For 15 crystals that contain strontium, band gap and formation energy were computed using PBEsol in VASP 6.6.1, and the results are collected below.

```
crystal	structure	band gap (eV)	formation energy (eV/atom)
Ba2SrPb3O9	Pm	0.0	-1.7673
SrCaHg4Bi4	P2/m	0.0	-0.3894
SrCu5	P6/mmm	0.0	-0.0432
SrAu5	P6/mmm	0.0	-0.4413
Sr5Mo5Si6	Cm	0.0	0.0486
BaSrBrN	P2/m	1.1	-1.3718
BaSr2TiWO8	R3m	3.5	-2.8797
BaSrAl8	P4/mmm	0.0	-0.2286
SrLi2	cubic Laves	0.0	0.0048
SrAu2As2	P4/nmm	0.0	-0.5298
SrCa3Al6O13	R3m	3.7	-3.0896
SrCaPd8Sn4	I422	0.0	-0.6825
SrHfSb2	R-3m	0.0	-0.7523
Sr2MgWSe6	I4/m	0.0	-0.9961
BaSrMgO3	Imm2	1.4	-2.5329
```

The band gap mostly runs against the formation energy here, with some exceptions. BaSrBrN and Ba2SrPb3O9 go against this: BaSrBrN has the higher formation energy (−1.3718 eV/atom against −1.7673 eV/atom), yet its band gap is larger, 1.1 eV against 0.0 eV.